PET-MAD-S 1.6 calculations in UPET 0.3.1 gave the change in volume per atom and distance to the site's neighbours listed here for 9 point defects in crystals that contain carbon.

| crystal | crystal structure | defect | change in volume (%) | mean distance to neighbours (Å) |
|---|---|---|---|---|
| HfC | rock salt | 25% Nb | −3.142 | 2.2962 |
| Si6SnC | P-42m | B-doped, cell of 32 atoms | −2.718 | 1.7158 |
| Si2GeC | R3m | 25% P | −1.615 | 2.0929 |
| Nb6C5 | C2/m | 20% O | −1.329 | 2.3211 |
| Hf2Ti3CN4 | R-3m | W-doped, cell of 40 atoms | −0.100 | 2.1720 |
| Hf3TiC4 | Pmmm | Ta-doped, cell of 32 atoms | 0.254 | 2.2597 |
| Ta4WC5 | R-3m | B-doped, cell of 40 atoms | 0.312 | 2.2184 |
| ThAl4C4 | I4/m | Zn-doped, cell of 27 atoms | 0.606 | 2.1175 |
| Ge3C | R3m | Sb-doped, cell of 28 atoms | 2.356 | 2.3154 |

In this set, change in volume per atom and distance to the site's neighbours appeared unrelated.